# Table of densities of states near the Fermi level for crystals of space group R3m

This table lists the densities of states near the Fermi level of 13 crystals of space group R3m, calculated with vdW-DF-cx in SIESTA. The mean atomic mass isn't a calculated result. It follows directly from the formula.

| crystal | mean atomic mass (u) | DOS within 0.2 eV of the Fermi level (states/eV per atom) |
|---|---|---|
| HfTiNb2Si4 | 65.6 | 0.64 |
| In2SbN | 91.4 | 0.36 |
| ScGeSbSe4 | 79.3 | 0.32 |
| In4SnC2 | 86.0 | 0.30 |
| HfSi3SnC3 | 52.2 | 0.29 |
| Al4SnC2 | 35.8 | 0.23 |
| SiSn3C | 79.2 | 0.23 |
| BiSbSe3 | 113.5 | 0.21 |
| In2AsN | 79.6 | 0.20 |
| Ge2BiSbS5 | 70.7 | 0.13 |
| In2PN | 68.7 | 0.13 |
| In2SbP | 95.6 | 0.05 |
| Ga5Sb3As2 | 86.4 | 0.04 |

At 0.64 states/eV per atom, the density of states near the Fermi level of HfTiNb2Si4 is the highest density of states near the Fermi level here. The lowest density of states near the Fermi level is that of Ga5Sb3As2, at 0.04 states/eV per atom. Sorting by mean atomic mass doesn't bring the density of states near the Fermi level into any clear order here.